Calculations with SevenNet-0 in SevenNet supply the bulk modulus and Young's modulus of 11 crystals that contain antimony, and the table collects the results.

| crystal | bulk modulus (GPa) | Young's modulus (GPa) |
|---|---|---|
| KNaNbSbO6 (F-43m) | 161 | 248.9 |
| TiNiSb (half-Heusler) | 136 | 118.6 |
| BaSbO3 (R-3) | 128 | 131.7 |
| GaFe2Sb (P2_1) | 125 | 77.8 |
| InNiCuSb (Pm) | 90 | 33.2 |
| Mn2AlSb (P2_1) | 78 | 114.7 |
| Al5SbP2N2 (R3m) | 77 | 66.6 |
| ThSbSe (P4/nmm) | 72 | 60.2 |
| Al2SbAs (P3m1) | 56 | 58.8 |
| Al2Ga3Sb4As (Imm2) | 47 | 49.0 |
| AlIn3Au2Sb6 (C222) | 46 | 22.8 |

- KNaNbSbO6 stands out with a bulk modulus of 161 GPa, the highest in the table, while the bulk modulus of AlIn3Au2Sb6, at 46 GPa, is the lowest.
- On the whole, the bulk modulus and the Young's modulus rise together: where the bulk modulus is higher, the Young's modulus is mostly higher too, with some exceptions.
- InNiCuSb and ThSbSe run against this tendency. InNiCuSb has the higher bulk modulus (90 GPa against 72 GPa), while its Young's modulus of 33.2 GPa is lower than the 60.2 GPa of ThSbSe.
- A mean bulk modulus of 61 GPa is found for the 5 crystals that contain aluminium, against 119 GPa for all the rest.